### Computed mean nearest-neighbour distance, Debye temperature and formation energy for a set of crystals that contain germanium

For 14 crystals that contain germanium we collect here the mean nearest-neighbour distance, Debye temperature and formation energy, obtained from calculations with PET-OMat-S in UPET.

```
crystal             mean nearest-neighbour distance (Å)  elastic Debye temperature (K)  formation energy (eV/atom)
Si5Ge6Sn (P3m1)                                  2.4384                         371.38                      0.0595
Si4GeC3 (P-4m2)                                  1.9704                         671.18                      0.0634
Si4GeSn (I-4m2)                                  2.4340                         409.24                      0.0946
GeSn2C (P-4m2)                                   2.3817                         272.34                      0.6010
SrEuSiGe3 (Imm2)                                 2.7131                         230.32                     −0.4773
Ge12SnPb3 (Pm)                                   2.5570                         230.46                      0.1267
CoPd3Si2Ge2 (P4mm)                               2.4886                         344.09                     −0.3458
ZnGeN2 (R-3m)                                    2.1020                         488.45                      0.1824
HfMn3Fe3Si5Ge (P1)                               2.4285                         534.60                     −0.4519
La2Zn6Ge2Sn (Amm2)                               2.7003                         274.92                     −0.4189
Ge3C (P-4m2)                                     2.1816                         382.44                      0.5108
NiGe (Pnma)                                      2.3578                         352.23                     −0.2925
Pd2SiGe (P2_1)                                   2.5117                         220.16                     −0.3739
HfNiSiGe (P2_1/m)                                2.4436                         265.87                     −0.4032
```

Crystals with a larger mean nearest-neighbour distance mostly show a lower Debye temperature, even if a few do not follow this pattern. Compare Si5Ge6Sn with GeSn2C. Although Si5Ge6Sn has the larger mean nearest-neighbour distance (2.4384 Å versus 2.3817 Å), its Debye temperature of 371.38 K is higher than that of GeSn2C, which is 272.34 K. With a mean nearest-neighbour distance of 2.4285 Å for HfMn3Fe3Si5Ge and 2.4436 Å for HfNiSiGe, the two crystals are close in this respect, but their Debye temperature values of 534.60 K and 265.87 K are clearly apart.